**Computed work function and density of states near the Fermi level, films with (001) faces**

Entries: 11 films with (001) faces. Columns: work function and density of states near the Fermi level, as calculated with PBE in Quantum ESPRESSO. Before these runs, all structures were relaxed using PBEsol.

```
crystal       crystal structure                     film  work function (eV)  DOS within 0.2 eV of the Fermi level (states/eV per atom)
CuRu(001)                     –   7 Å, Ru at the surface                5.25                                                       1.12
ZrSi(001)                  Pnma                   10.6 Å                3.87                                                       0.69
MoSi2(001)               I4/mmm                   11.7 Å                4.45                                                       0.33
Cu(001)                     fcc                    5.3 Å                4.65                                                       0.32
YBi(001)              rock salt                   12.5 Å                4.00                                                       0.14
CuAuSn(001)                   –  13 Å, Sn at the surface                4.49                                                       0.41
Mo(001)                     bcc                    9.4 Å                3.90                                                       0.95
Ta2NbC3(001)             I4/mmm                    6.7 Å                3.55                                                       0.38
Al2Cu(001)                 Immm                   16.6 Å                4.16                                                       0.33
NaNiSe2(001)               C2/c                    4.9 Å                4.88                                                       0.71
NiSi(001)                  Pnma                   11.0 Å                4.40                                                       0.38
```

Knowing the work function of a crystal here says little about its density of states near the Fermi level. The density of states near the Fermi level ranges from 0.14 states/eV per atom for YBi(001) to 1.12 states/eV per atom for CuRu(001).